## Calculated density of states near the Fermi level, formation energy and mean nearest-neighbour distance for crystals that contain ruthenium

This table holds calculated density of states near the Fermi level, formation energy and mean nearest-neighbour distance for 10 crystals that contain ruthenium. The method was r2SCAN, and the program GPAW 26.7.0.

| crystal | structure | DOS within 0.2 eV of the Fermi level (states/eV per atom) | formation energy (eV/atom) | mean nearest-neighbour distance (Å) |
|---|---|---|---|---|
| BaRuO3 | cubic perovskite | 0.258 | -1.9921 | 2.18 |
| TaAlRhRu | P4mm | 0.555 | -0.7175 | 2.62 |
| Pd2Pt3RuSi3 | Amm2 | 0.417 | -0.6212 | 2.43 |
| HfNiRu2Si4 | Pm | 0.300 | -0.4452 | 2.36 |
| Al4CuRu | C2/m | 0.202 | -0.4018 | 2.59 |
| RuSi | NiAs type | 0.478 | -0.3931 | 2.43 |
| PtRu7 | P-6m2 | 0.842 | 0.0063 | 2.63 |
| Ru2Mo2CN3 | P3m1 | 0.788 | 0.1861 | 2.04 |
| Pd3Ru | Cu3Au type | 1.480 | 0.2234 | 2.75 |
| CoRuMo2 | P3m1 | 0.812 | 0.2558 | 2.62 |

A higher density of states near the Fermi level mostly goes together with a higher formation energy in this table. Compared with Al4CuRu, TaAlRhRu has a higher density of states near the Fermi level, 0.555 states/eV per atom against 0.202 states/eV per atom. Its formation energy, however, is lower: -0.7175 eV/atom against -0.4018 eV/atom. Among these crystals the formation energy is highest for CoRuMo2 (0.2558 eV/atom) and lowest for BaRuO3 (-1.9921 eV/atom).